Table of work function, density of states near the Fermi level and maximum atomic spin moment for single layers

Listed are 13 single layers with their work function, density of states near the Fermi level and maximum atomic spin moment, as calculated by PBEsol in SIESTA.

```
crystal    work function (eV)  DOS within 0.2 eV of the Fermi level (states/eV per atom)  max. spin moment of an atom (μB)
FeClO                    6.20                                                      0.900                             3.564
VS2                      5.93                                                      0.458                             0.818
CrS2                     5.87                                                      0.872                             2.350
CrSe2                    5.69                                                      0.788                             2.639
CoPdBr4                  5.45                                                      1.448                             2.355
CoBr2                    5.44                                                      1.746                             2.394
FeCl2                    5.22                                                      0.745                             3.552
CrTe2                    5.22                                                      0.604                             2.912
VClO                     5.11                                                      0.808                             1.893
CoPtBr4                  4.96                                                      1.293                             2.253
FeBr2                    4.86                                                      0.898                             3.528
CrWGe2Te6                4.54                                                      0.769                             3.189
TiPbPBr                  3.84                                                      0.816                             0.164
```

The density of states near the Fermi level and the work function do not appear to be related in any clear way here. The highest density of states near the Fermi level in the table is found for CoBr2 (1.746 states/eV per atom), the lowest for VS2 (0.458 states/eV per atom). For FeClO (0.900 states/eV per atom) and FeBr2 (0.898 states/eV per atom), the density of states near the Fermi level is nearly the same, whereas the work function is 6.20 eV for the former and 4.86 eV for the latter. If the table is divided, the 3 crystals that contain cobalt give a mean density of states near the Fermi level of 1.496 states/eV per atom, and the others give 0.766 states/eV per atom.